**Surface energy and mean nearest-neighbour distance for a set of films that contain aluminium**

For 12 films that contain aluminium I calculated the surface energy and mean nearest-neighbour distance with PET-OMAD-S+D3(BJ), running the calculations in UPET 0.3.1. The table lists the results.

```
crystal             crystal structure    film  surface energy (J/m²)  mean nearest-neighbour distance (Å)
AlGaPN(11-20)                    P3m1   5.2 Å                   1.10                                 1.98
Sc5AlN6(100)                     C2/m   9.4 Å                   3.45                                 2.06
ScAlN2(110)                    P4/mmm  12.8 Å                   1.78                                 2.07
Al4GaP5(100)                     Imm2   3.9 Å                   1.08                                 2.29
Al2GaP3(11-20)                   P3m1   7.7 Å                   1.26                                 2.32
Al4InP5(11-20)                    R3m   7.8 Å                   1.18                                 2.34
Al4SbAsP2(010)                     Cm   6.1 Å                   1.07                                 2.39
Al3SbAsP(010)                      Cm   8.2 Å                   1.00                                 2.40
GaAlAs2(11-20)                    R3m   8.0 Å                   0.99                                 2.43
AlIn2AsP2(11-20)                 P3m1   8.2 Å                   0.91                                 2.44
Al2Ga4Sb3As3(010)                  Cm  12.5 Å                   0.82                                 2.49
Al2GaIn2As5(11-20)                R3m   6.2 Å                   0.89                                 2.49
```

With mean nearest-neighbour distance values of 2.06 Å and 2.07 Å, Sc5AlN6(100) and ScAlN2(110) are almost alike in this respect. Their surface energy values, 3.45 J/m² and 1.78 J/m², are not. Crystals with a larger mean nearest-neighbour distance mostly have a lower surface energy. ScAlN2(110) has a larger mean nearest-neighbour distance than AlGaPN(11-20) (2.07 Å against 1.98 Å), yet its surface energy is higher (1.78 J/m² against 1.10 J/m²).